Crystals of three elements compared by minimum direct gap, effective electron mass and mean nearest-neighbour distance

For 12 crystals of three elements we computed the minimum direct gap, effective electron mass and mean nearest-neighbour distance at the PBEsol level in Quantum ESPRESSO. The results are given in the following table. Unlike the other columns, the mean atomic mass is simply worked out from the formula.

| crystal | structure | minimum direct gap (eV) | electron mass (mₑ) | mean atomic mass (u) | mean nearest-neighbour distance (Å) |
|---|---|---|---|---|---|
| Na3ScF6 | Fm-3m | 5.7 | 0.6 | 23 | 2.20 |
| ZrHf3O8 | P-42m | 4.5 | 0.9 | 63 | 2.07 |
| HfTiO4 | Pmn2_1 | 3.6 | 1.0 | 48 | 1.88 |
| ScAlO3 | I4/mcm | 2.8 | 1.2 | 24 | 1.91 |
| MgBeSe2 | P3m1 | 2.6 | 0.2 | 48 | 2.31 |
| MnAl2O4 | spinel | 2.3 | 0.4 | 25 | 1.94 |
| TiNiSi | half-Heusler | 1.3 | 0.9 | 45 | 2.39 |
| ZrPdGe | half-Heusler | 1.2 | 0.7 | 90 | 2.64 |
| Ga2InP3 | I-4m2 | 1.1 | 0.1 | 58 | 2.40 |
| MgHgS2 | P-4m2 | 1.0 | 0.1 | 72 | 2.47 |
| Cd7Se2S5 | I-4m2 | 0.7 | 0.1 | 79 | 2.55 |
| TaCu3S4 | I-42m | 0.7 | 0.5 | 62 | 2.27 |

Of all the crystals listed, ZrPdGe has the largest mean nearest-neighbour distance at 2.64 Å, while HfTiO4 has the smallest at 1.88 Å. Broadly speaking, the crystals whose mean nearest-neighbour distance is larger are also the ones whose mean atomic mass is higher. The trend does not hold for Na3ScF6 and HfTiO4. The mean nearest-neighbour distance is 2.20 Å for Na3ScF6 and 1.88 Å for HfTiO4, while the mean atomic mass is 23 u for Na3ScF6, which is lower than the 48 u of HfTiO4.